**Density and volume per atom of crystals of space group Cm**

The calculations used PBEsol in Quantum ESPRESSO and cover 13 crystals of space group Cm. For each, the table gives the density and volume per atom.

```
crystal	density (g/cm³)	volume per atom (Å³)
ZnCd2Se2S	5.315	25.0
Mn2MoGeO7	4.605	12.8
KLaC2O6	3.709	13.3
Ta2Nb2AsP3	9.348	15.9
CsRbTeSe4	4.792	32.8
Nb5Se3S	7.557	17.9
AlInTlAs3	5.880	26.9
Ga3In3Sb2N4	6.676	17.7
Al2GaIn3N6	5.866	13.0
Cr5Te3S5	5.474	18.7
BaSrHN	4.870	20.5
AlIn4SbAs5P	5.118	27.4
Sc4AlInN6	5.125	11.0
```

Of all crystals listed, Ta2Nb2AsP3 has the highest density (9.348 g/cm³), while KLaC2O6 has the lowest density (3.709 g/cm³). The density does not follow the volume per atom in any clear way here. The density of a crystal is its mean atomic mass divided by its volume per atom. When the mass is given in u and the volume in Å³, a factor of 1.6605 converts the result to g/cm³. Averaged over the 3 crystals that contain arsenic, the density is 6.782 g/cm³, against 5.399 g/cm³ for the rest.